**A comparison of effective electron mass and mean nearest-neighbour distance for crystals of three elements**

In the following table I have gathered the effective electron mass and mean nearest-neighbour distance of 11 crystals of three elements, which were obtained from rev-vdW-DF2 calculations carried out in CP2K. The mean atomic mass in the table is not a result of the calculations, since it follows directly from the chemical formula.

```
crystal           structure  electron mass (mₑ)  mean nearest-neighbour distance (Å)  mean atomic mass (u)
Rb2Pd3Te4              Fddd               0.466                               2.9182                111.18
Hf2Se3S               P-3m1               0.426                               2.6261                104.33
BaMg2Sb2              P-3m1               0.279                               3.0521                 85.89
Cd2SeS                P-4m2               0.067                               2.6008                 83.96
Ge2TeS                   Cm               0.178                               2.6216                 76.23
Zn2TeS                P-4m2               0.096                               2.4685                 72.60
PbSb2O6               P-31m               0.393                               2.1152                 60.75
SrZrO3                 Imma               0.609                               2.1909                 45.37
KNbO3      cubic perovskite               0.380                               2.1780                 36.00
AlGaO3                  R3c               0.321                               1.8977                 28.94
ZrSi5N8                 I-4               1.011                               1.7663                 24.55
```

The two ends of the range of mean nearest-neighbour distance are BaMg2Sb2, with the largest mean nearest-neighbour distance of 3.0521 Å, and ZrSi5N8, with the smallest mean nearest-neighbour distance of 1.7663 Å. Crystals with a higher mean atomic mass tend to have a larger mean nearest-neighbour distance as well, although this is a general tendency and not a strict rule. An example that breaks the trend is Rb2Pd3Te4, whose mean atomic mass of 111.18 u is higher than the 85.89 u of BaMg2Sb2, but whose mean nearest-neighbour distance of 2.9182 Å is smaller than the 3.0521 Å of BaMg2Sb2.